Minimum direct gaps computed for crystals that contain fluorine

For 7 crystals that contain fluorine I have put together the minimum direct gaps below. None of these numbers are measured. They come from rSCAN calculations run in GPAW. The crystal structures themselves had been relaxed beforehand with a different method, PBE. I should add that the mean atomic mass was not calculated in the runs. You get it from the formula alone.

| crystal | structure | mean atomic mass (u) | minimum direct gap (eV) |
|---|---|---|---|
| CdSnF4 | R-3m | 51 | 3.57 |
| CaZnF4 | P4/mmm | 30 | 5.01 |
| CaPbF4 | P4/mmm | 54 | 5.12 |
| CaCdF4 | R-3m | 38 | 5.22 |
| Cs2NaBiF6 | Fm-3m | 61 | 5.63 |
| CaMgF4 | P4/mmm | 23 | 6.98 |
| SrF2 | fluorite | 42 | 7.46 |

Of the crystals in the table, SrF2 has the largest minimum direct gap (7.46 eV) and CdSnF4 the smallest minimum direct gap (3.57 eV). There is no clear pattern linking the mean atomic mass to the minimum direct gap in these data.